Each row of the table corresponds to one of 10 point defects in crystals that contain magnesium and gives its maximum gap near the Fermi level, change in volume per atom, substitution energy and distance to the site's neighbours. The values were calculated with PBE using VASP.

| crystal | crystal structure | defect | max. gap near the Fermi level (eV) | change in volume (%) | substitution energy (eV) | mean distance to neighbours (Å) |
|---|---|---|---|---|---|---|
| NaMgAs | P4/nmm | Ge-doped, cell of 24 atoms | 0.583 | 0.4 | 1.825 | 3.0005 |
| Mg2Cd2Te3Se | Amm2 | Bi-doped, cell of 32 atoms | 0.597 | 1.7 | 2.508 | 2.9136 |
| Mg2PCl | R3m | S-doped, cell of 28 atoms | 0.530 | -0.7 | 0.141 | 2.4985 |
| MgZnO2 | R-3m | P-doped, cell of 32 atoms | 0.820 | 5.8 | 6.709 | 2.3486 |
| MgZnAl4O8 | Cm | In-doped, cell of 28 atoms | 2.924 | 3.5 | 3.144 | 2.1952 |
| CaMg2S3O12 | P6_3/m | Li-doped, cell of 36 atoms | 5.700 | 0.2 | 3.713 | 2.1745 |
| MgAl2O4 | R3m | N-doped, cell of 28 atoms | 3.221 | 1.0 | 6.012 | 1.9920 |
| MgZn3O4 | I-42m | Al-doped, cell of 32 atoms | 1.266 | -0.2 | -2.680 | 1.8149 |
| Mg2Se3C2O3 | C2 | P-doped, cell of 30 atoms | 1.330 | 5.4 | 4.477 | 1.6963 |
| MgH2SeO5 | C2/c | S-doped, cell of 36 atoms | 3.537 | -2.1 | -3.205 | 1.4903 |

Among the crystals listed, the largest distance to the site's neighbours belongs to Ge-doped NaMgAs (3.0005 Å) and the smallest distance to the site's neighbours to S-doped MgH2SeO5 (1.4903 Å). Across the table, crystals with a larger maximum gap near the Fermi level tend to have a smaller distance to the site's neighbours, although the trend is not strict. Set against P-doped Mg2Se3C2O3, Li-doped CaMg2S3O12 breaks the pattern: with 5.700 eV its maximum gap near the Fermi level is larger than the 1.330 eV of P-doped Mg2Se3C2O3, but with 2.1745 Å its distance to the site's neighbours is larger than the 1.6963 Å of P-doped Mg2Se3C2O3. Averaged over the 7 crystals that contain oxygen, the distance to the site's neighbours is 1.9588 Å. For the remaining crystals the mean is 2.8042 Å.